## Table of change in volume per atom and distance to the site's neighbours for point defects in crystals that contain nitrogen

The table below holds change in volume per atom and distance to the site's neighbours for 11 point defects in crystals that contain nitrogen. All values were calculated with PET-OMat-S using UPET 0.3.1.

| crystal | crystal structure | defect | change in volume (%) | mean distance to neighbours (Å) |
|---|---|---|---|---|
| GaN | zinc blende | S-doped, cell of 32 atoms | 3.63 | 2.29 |
| BN | wurtzite | Al-doped, cell of 48 atoms | 3.03 | 1.78 |
| Al4GaN5 | R3m | In-doped, cell of 40 atoms | 1.77 | 2.10 |
| Si3N4 | P6_3/m | Cr-doped, cell of 28 atoms | 1.70 | 1.84 |
| Y2Sc2InN5 | C2/m | C-doped, cell of 30 atoms | 0.82 | 2.38 |
| TaNbN2 | Pmm2 | 6.25% C | 0.27 | 2.24 |
| ZrNb5CN5 | P3m1 | 5% O | 0.12 | 2.30 |
| ZrTi3N4 | Pm-3m | Hf-doped, cell of 32 atoms | -0.31 | 2.16 |
| NbN | WC type | Mo-doped, cell of 36 atoms | -0.53 | 2.21 |
| InN | wurtzite | Zn-doped, cell of 36 atoms | -1.28 | 2.09 |
| ScInN2 | P3m1 | 25% Ti | -9.02 | 2.04 |

Of all entries, C-doped Y2Sc2InN5 has the largest distance to the site's neighbours and Al-doped BN the smallest (2.38 Å and 1.78 Å). No clear relation between change in volume per atom and distance to the site's neighbours in this table. Averaged over the 3 crystals that contain niobium, the distance to the site's neighbours is 2.25 Å. Over the rest it is 2.08 Å.